The density and density of states near the Fermi level of 11 crystals of space group P-6m2 that contain rhodium were calculated with r2SCAN in VASP and are gathered in the table that follows. The mean atomic mass needs no calculation of this kind, since it is fixed by the formula of each crystal.

```
crystal  mean atomic mass (u)  density (g/cm³)  DOS within 0.2 eV of the Fermi level (states/eV per atom)
Rh3Ru7                    102             12.4                                                      0.977
Cu7Rh                      68              8.7                                                      0.375
NiRh3                      92             11.6                                                      1.776
Al3Rh                      46              5.1                                                      0.435
Pt6RhIr                   183             20.1                                                      1.771
NbRh6Mo                   101             11.7                                                      0.690
RhRu7                     101             12.4                                                      0.801
Cu6RhIr                    85             11.5                                                      0.824
RhRu3                     102             12.4                                                      0.816
RhRu9                     101             12.4                                                      0.828
Al6CuRh                    41              4.5                                                      0.319
```

On the whole, the density follows the density of states near the Fermi level. Where the density of states near the Fermi level is higher, the density is usually higher too. Among the crystals that break the pattern are NiRh3 and RhRu7, where a higher density of states near the Fermi level for NiRh3 (1.776 states/eV per atom against 0.801 states/eV per atom) goes with a lower density (11.6 g/cm³ against 12.4 g/cm³). Of the crystals in the table, NiRh3 has the highest density of states near the Fermi level, at 1.776 states/eV per atom, and Al6CuRh has the lowest, at 0.319 states/eV per atom. Averaged over the 3 crystals that contain copper, the density of states near the Fermi level is 0.506 states/eV per atom, against 1.012 states/eV per atom for the rest. A near match in density of states near the Fermi level (1.776 states/eV per atom for NiRh3, 1.771 states/eV per atom for Pt6RhIr) does not carry over to the density, which is 11.6 g/cm³ for NiRh3 and 20.1 g/cm³ for Pt6RhIr.